# Calculated band gap and electron affinity of films with (010) faces

Below you will find 9 films with (010) faces. Their band gap and electron affinity were computed with HSE06+D3(BJ) in VASP 6.6.1. The geometries come from an earlier relaxation with PBEsol.

| crystal | crystal structure | film | band gap (eV) | electron affinity (eV) |
|---|---|---|---|---|
| LaCO(010) | C2/m | 4.0 Å | 4.7 | 1.084 |
| MgSnO2(010) | P2_1/m | 3.5 Å | 2.8 | 2.582 |
| GeSnN2(010) | Ima2 | 3.8 Å | 1.8 | 3.659 |
| CdHg2Te3(010) | Imm2 | 20.7 Å | 1.0 | 4.425 |
| AlH3(010) | Pnnm | 11.0 Å | 4.0 | 2.980 |
| SrCaH4(010) | Pmc2_1 | 13.9 Å | 3.5 | 1.001 |
| LiAsSe2(010) | Cc | 5.4 Å | 1.7 | 4.106 |
| AlB3As2P2(010) | Cm | 3.4 Å | 2.1 | 3.847 |
| In3Sb2P(010) | Imm2 | 6.7 Å | 0.9 | 4.276 |

On the whole, a larger electron affinity goes with a smaller band gap in this table. Expect some exceptions. The tendency does not hold for LaCO(010) and SrCaH4(010). The electron affinity of LaCO(010) is 1.084 eV and that of SrCaH4(010) is 1.001 eV, but the band gap of LaCO(010) (4.7 eV) is larger than that of SrCaH4(010) (3.5 eV). LaCO(010) comes out on top in band gap, at 4.7 eV, while In3Sb2P(010) sits at the bottom with 0.9 eV.